Crystals that contain palladium: minimum optical phonon frequency and Young's modulus

The values in the following table are the minimum optical phonon frequency and Young's modulus of 10 crystals that contain palladium. I obtained them from PBEsol calculations carried out in VASP 6.6.1.

\begin{tabular}{lrr}
\hline
crystal & min. optical phonon at Γ (cm⁻¹) & Young's modulus (GPa) \\
\hline
Fe3Pd (Fm-3m) & 204.8 & 166.4 \\
Pd6SiGe2 (P-6) & 43.5 & 130.6 \\
Li2PdH4 (I4/mmm) & 231.0 & 36.1 \\
VPd3 (Cu3Au type) & 141.7 & 254.1 \\
K2PdO2 (Immm) & 98.5 & 40.3 \\
ZrPdSi (P-62m) & 97.7 & 213.4 \\
Zn2PdPt (Pmmm) & 97.2 & 185.2 \\
Ag2AuPd (Pmm2) & 67.2 & 120.4 \\
Hg2Pd (P4/mmm) & 47.3 & 73.9 \\
Pd3Sn (Cu3Au type) & 114.4 & 180.5 \\
\hline
\end{tabular}

I find no clear connection between minimum optical phonon frequency and Young's modulus among these crystals. I find the highest minimum optical phonon frequency for Li2PdH4 and the lowest for Pd6SiGe2, at 231.0 cm⁻¹ and 43.5 cm⁻¹ respectively. With minimum optical phonon frequencies of 98.5 cm⁻¹ and 97.2 cm⁻¹, K2PdO2 and Zn2PdPt are almost alike in this respect. Their Young's moduli, 40.3 GPa and 185.2 GPa, are not.